r2SCAN calculations in VASP gave the band gap on the k-point mesh and net spin moment per atom listed here for 11 crystals of space group P-6c2. Before these calculations, the crystal structures had been relaxed with PBE+U. Zero stands for any gap under 0.1 eV. The mean atomic mass column is derived from the formula, not computed.

| crystal | gap on the k-point mesh (eV) | mean atomic mass (u) | net moment per atom (μB) |
|---|---|---|---|
| NaBe3FeF9 | 1.07 | 19.8 | 0.29 |
| KVSi3O9 | 1.67 | 22.7 | 0.00 |
| CsVSi3O9 | 1.59 | 29.4 | 0.00 |
| KZn3FeF9 | 0.14 | 33.0 | 0.29 |
| KNiAs3O9 | 2.14 | 33.3 | 0.00 |
| BaCr4O9 | 0.00 | 35.0 | 0.57 |
| CsMn3MoO9 | 0.00 | 38.4 | 0.71 |
| BaVGe3O9 | 0.64 | 39.3 | 0.00 |
| CsZn3CoF9 | 1.80 | 39.9 | 0.21 |
| BaMn3SnO9 | 0.51 | 40.3 | 0.64 |
| TaCr3TlO9 | 0.79 | 49.0 | 0.43 |

Where the band gap on the k-point mesh is larger, the net spin moment per atom is usually smaller. CsZn3CoF9 and BaVGe3O9 are an exception. With 1.80 eV against 0.64 eV, CsZn3CoF9 has the larger band gap on the k-point mesh, yet its net spin moment per atom of 0.21 μB is larger than the 0.00 μB of BaVGe3O9. Averaged over the 3 crystals that contain vanadium, the net spin moment per atom is 0.00 μB. For the others it is 0.39 μB.